# On the mean nearest-neighbour distance and formation energy of crystals of space group Cmmm

Calculated values of the mean nearest-neighbour distance and formation energy are given below for 10 crystals of space group Cmmm. They were obtained with PBEsol, using GPAW. The column of mean atomic masses is derived from the formulae and does not depend on the calculations.

| crystal | mean nearest-neighbour distance (Å) | mean atomic mass (u) | formation energy (eV/atom) |
|---|---|---|---|
| W4C3 | 2.14 | 110.20 | 0.01 |
| YNi2Rh3 | 2.54 | 85.84 | -0.29 |
| Sn4TeSeS2 | 2.94 | 93.19 | -0.37 |
| Ag6ICl5 | 2.68 | 79.28 | -0.39 |
| HfSn2Pb3S9 | 2.57 | 88.40 | -0.44 |
| Ir3RuSi8 | 2.45 | 75.20 | -0.47 |
| Sr4BiSb | 3.36 | 113.54 | -0.84 |
| HfWO4 | 2.02 | 71.05 | -2.53 |
| TaNb3O8 | 2.01 | 48.97 | -2.63 |
| TiNbO4 | 1.98 | 34.13 | -2.87 |

In general, a higher mean atomic mass is accompanied by a larger mean nearest-neighbour distance, although the relation is not strict. Comparison of W4C3 with Ag6ICl5 shows a departure from this pattern. The mean atomic mass of W4C3 is higher (110.20 u compared with 79.28 u), whereas its mean nearest-neighbour distance is smaller (2.14 Å compared with 2.68 Å). The values of the mean nearest-neighbour distance extend from 1.98 Å, obtained for TiNbO4, up to 3.36 Å, obtained for Sr4BiSb.